Computed formation energy and electronic permittivity for crystals that contain oxygen

I calculated the formation energy and electronic permittivity of 19 crystals that contain oxygen with PBEsol in the unnamed plane-wave code and list the results in the table below. Note on the mass column: these values follow from the formulas and were not computed.

```
crystal,structure,formation energy (eV/atom),mean atomic mass (u),electronic relative permittivity
Mg2Nb2O7,C2/m,-2.7378,31.5,3.8
SiGeO4,P1,-2.2093,27.5,2.2
Ba4MgO5,I4/m,-2.4617,65.4,4.4
Ba2ZrSnO6,Fm-3m,-2.8712,58.1,4.7
HfSnO4,Pmma,-2.4179,60.2,3.0
TiSnO4,I4_1md,-2.3820,38.4,6.0
HfO2,Pnma,-3.4755,70.2,5.8
TiO2,P4_2/mnm,-3.1142,26.6,7.9
Ba2CuO2F,R-3m,-2.3999,64.9,3.7
CaTi2PbO6,P4mm,-2.7889,43.9,6.3
Al3Si5N9O,Pbcm,-1.1745,20.2,5.0
Ba2YTaO6,C2/m,-3.2684,64.1,4.7
SiO2,P1,-2.8194,20.0,2.1
HfTiO4,Cm,-3.2749,48.4,4.9
Y2O3,R-3c,-3.6049,45.2,4.2
BaCaSn2O6,Amm2,-2.2396,51.1,4.6
TaGaO4,C2/m,-2.4966,52.4,4.3
CsK3Tl4O4,P1,-0.9733,94.3,5.2
Y2ScCu2AgO6,C2,-2.3555,46.1,5.4
```

At the upper end of the electronic permittivity values lies TiO2 with 7.9. At the lower end lies SiO2 with 2.1. I find no clear relation between the formation energy and the electronic permittivity in this set.

The mean electronic permittivity is 6.3 for the 4 crystals that contain titanium and 4.2 for those that do not. Although the formation energy of Ba2ZrSnO6 (-2.8712 eV/atom) is close to that of SiO2 (-2.8194 eV/atom), their electronic permittivities differ markedly, at 4.7 and 2.1.

Whether all of these crystals can actually be made is not addressed by the calculations, and some of them exist only on paper.